**Computed substitution energy, gap between filled and empty levels and maximum atomic spin moment, point defects in crystals that contain nitrogen**

The substitution energy, gap between filled and empty levels and maximum atomic spin moment shown here were calculated for 11 point defects in crystals that contain nitrogen with VASP 6.6.1 at the r2SCAN level.

| crystal | crystal structure | defect | substitution energy (eV) | gap between filled and empty levels (eV) | max. spin moment of an atom (μB) |
|---|---|---|---|---|---|
| MnCN2 | R-3m | As-doped, cell of 32 atoms | 3.5 | 1.433 | 4.476 |
| MgCN2 | R-3m | Sb-doped, cell of 64 atoms | 6.7 | 1.043 | 0.337 |
| Al5GaN6 | P31m | O-doped, cell of 36 atoms | -0.2 | 0.543 | 0.283 |
| Si3Ge2SnN8 | C2 | Ga-doped, cell of 28 atoms | 3.2 | 0.346 | 0.465 |
| ZnSiN2 | Pna2_1 | Sb-doped, cell of 32 atoms | 6.6 | 0.282 | 0.190 |
| Sc2InN3 | Immm | Ge-doped, cell of 30 atoms | 6.2 | 0.069 | 0.299 |
| SiGeSnN4 | Imma | Ga-doped, cell of 28 atoms | 1.0 | 0.000 | 0.106 |
| Al2GaN3 | P3m1 | Cd-doped, cell of 48 atoms | 6.3 | 0.000 | 0.215 |
| CuBC4N4 | P-43m | Cd-doped, cell of 40 atoms | 2.4 | 0.000 | 0.048 |
| Mg3N2 | P6_3/mmc | C-doped, cell of 70 atoms | 4.7 | 0.000 | 0.351 |
| YGa2InN4 | I-4 | Ca-doped, cell of 32 atoms | 2.9 | 0.000 | 0.168 |

At 4.476 μB, the maximum atomic spin moment of As-doped MnCN2 is the largest in the table. At 0.048 μB, that of Cd-doped CuBC4N4 is the smallest. In general, the gap between filled and empty levels increases with the maximum atomic spin moment, though not in every case. Compare C-doped Mg3N2 and Sb-doped ZnSiN2. With 0.351 μB, the maximum atomic spin moment of C-doped Mg3N2 is larger than the 0.190 μB of Sb-doped ZnSiN2, yet its gap between filled and empty levels, 0.000 eV, is smaller than 0.282 eV. The tendency likewise fails for Ga-doped Si3Ge2SnN8 and Sb-doped MgCN2. With 0.465 μB against 0.337 μB, Ga-doped Si3Ge2SnN8 has the larger maximum atomic spin moment, while its gap between filled and empty levels (0.346 eV) is smaller than that of Sb-doped MgCN2 (1.043 eV). The mean maximum atomic spin moment is 1.620 μB among the 3 crystals that contain carbon and 0.260 μB among the others.